## Calculated lattice parameter a, lattice parameter b, minimum optical phonon frequency and bulk modulus for crystals of space group Imma that contain oxygen

This data set lists the lattice parameter a, lattice parameter b, minimum optical phonon frequency and bulk modulus of 8 crystals of space group Imma that contain oxygen, all calculated with rigid-ion Morse in LAMMPS.

| crystal | a (Å) | b (Å) | min. optical phonon at Γ (cm⁻¹) | bulk modulus (GPa) |
|---|---|---|---|---|
| TiMnZnO4 | 6.09 | 5.986 | 121.2 | 142.01 |
| Mg2ZrO4 | 6.09 | 6.355 | 139.1 | 145.19 |
| BaZrTi2O7 | 6.78 | 7.547 | 72.7 | 162.05 |
| MgCoGeO4 | 5.89 | 5.885 | 153.4 | 158.63 |
| LiTiCrO4 | 5.93 | 5.962 | 128.7 | 144.17 |
| CaMnSnO4 | 6.39 | 6.436 | 103.0 | 115.75 |
| ScAlO3 | 5.23 | 7.539 | 115.7 | 213.36 |
| MgAl2O4 | 5.60 | 5.705 | 213.1 | 224.04 |

MgAl2O4 has the highest minimum optical phonon frequency in this set, 213.1 cm⁻¹, while BaZrTi2O7 has the lowest, 72.7 cm⁻¹. Crystals with a larger lattice parameter b mostly have a lower minimum optical phonon frequency, though not in every case. Mg2ZrO4 and TiMnZnO4 go against this tendency. The lattice parameter b of Mg2ZrO4 (6.355 Å) is larger than that of TiMnZnO4 (5.986 Å), yet its minimum optical phonon frequency (139.1 cm⁻¹) is higher than the minimum optical phonon frequency of TiMnZnO4 (121.2 cm⁻¹).